## Results for films that contain tellurium: minimum direct gap and ionisation energy

The table lists minimum direct gap and ionisation energy for 16 films that contain tellurium, calculated with PBEsol in SIESTA 5.4.2.

\begin{tabular}{lrrrr}
\hline
crystal & crystal structure & film & minimum direct gap (eV) & ionisation energy (eV) \\
\hline
YTeF(11-20) & R-3m & 6.1 Å & 1.078 & 4.263 \\
Ge2SnTe3(010) & Cm & 4.2 Å & 0.702 & 4.368 \\
Ge3Te2S(010) & Cm & 4.0 Å & 0.868 & 4.595 \\
Ge3SnTe4(010) & Cm & 6.3 Å & 0.619 & 4.679 \\
Ge2TeS(010) & Cm & 9.9 Å & 0.653 & 4.703 \\
Ge5Te3S2(010) & Cm & 8.0 Å & 0.787 & 4.752 \\
Ge3Sn2Te3S2(010) & Cm & 4.1 Å & 1.056 & 4.775 \\
HfPtSn2Te8(110) & – & 11 Å, Hf at the surface & 0.330 & 4.871 \\
CdTe(10-10) & wurtzite & 11.9 Å & 1.398 & 5.323 \\
Zn3Te2Se(100) & Imm2 & 6.3 Å & 2.171 & 5.330 \\
Mg2Cd3Te5(11-20) & R3m & 9.2 Å & 1.981 & 5.547 \\
Mg5Zn5Te6Se4(110) & – & 11 Å, Se at the surface & 1.869 & 5.583 \\
CdHgTeS(11-20) & P3m1 & 6.6 Å & 1.544 & 5.590 \\
MgCdTe2(11-20) & R3m & 9.3 Å & 2.024 & 5.628 \\
Mg4TeS3(11-20) & P3m1 & 4.2 Å & 2.767 & 5.661 \\
Cs2TeCl6(111) & Fm-3m & 6.0 Å & 2.835 & 6.171 \\
\hline
\end{tabular}

Crystals with a larger minimum direct gap tend to have a higher ionisation energy as well, though not in every case. The tendency does not hold for YTeF(11-20) and HfPtSn2Te8(110). Although the minimum direct gap of YTeF(11-20) is larger (1.078 eV compared with 0.330 eV), its ionisation energy of 4.263 eV is lower than the 4.871 eV of HfPtSn2Te8(110). The highest ionisation energy in the table belongs to Cs2TeCl6(111) (6.171 eV), the lowest to YTeF(11-20) (4.263 eV). Averaged over the 6 crystals that contain germanium, the ionisation energy is 4.645 eV, while the remaining crystals average 5.397 eV.